**Band gaps across crystals of space group Pm**

For 9 crystals of space group Pm, the band gaps were calculated with G0W0@PBE. The calculations were run in VASP, and the results are collected in the table below. The structures were not relaxed at the level used here. They were relaxed beforehand with PBEsol. Unlike the other columns, the mean atomic mass comes from the formula alone.

```
crystal,mean atomic mass (u),band gap (eV)
Ga2In2As3P,78.1,0.75
CuSbS2O8,31.5,1.35
Al3GaAs3P,50.8,1.89
Al2GaInSe2S4,52.5,1.98
Al4TeSeS2,47.3,2.48
ScAlGaInN4,39.1,2.77
CsNaH2O2,31.7,4.99
RbNaH2O2,23.7,5.27
KNaH2O2,16.0,5.66
```

The band gap ranges from 0.75 eV for Ga2In2As3P to 5.66 eV for KNaH2O2. Where the mean atomic mass is higher, the band gap is mostly smaller.

The tendency does not hold for Al4TeSeS2 and CuSbS2O8. Of the two, Al4TeSeS2 has the higher mean atomic mass, at 47.3 u compared with 31.5 u. Its band gap, however, is larger: 2.48 eV compared with 1.35 eV. The mean atomic mass hardly separates CuSbS2O8 (31.5 u) from CsNaH2O2 (31.7 u). The band gap does, with 1.35 eV against 4.99 eV. The band gap decreases at every step of the series KNaH2O2 5.66 eV, RbNaH2O2 5.27 eV, CsNaH2O2 4.99 eV. A mean band gap of 5.31 eV is found for the 3 crystals that contain sodium. The rest of the table gives a mean of 1.87 eV.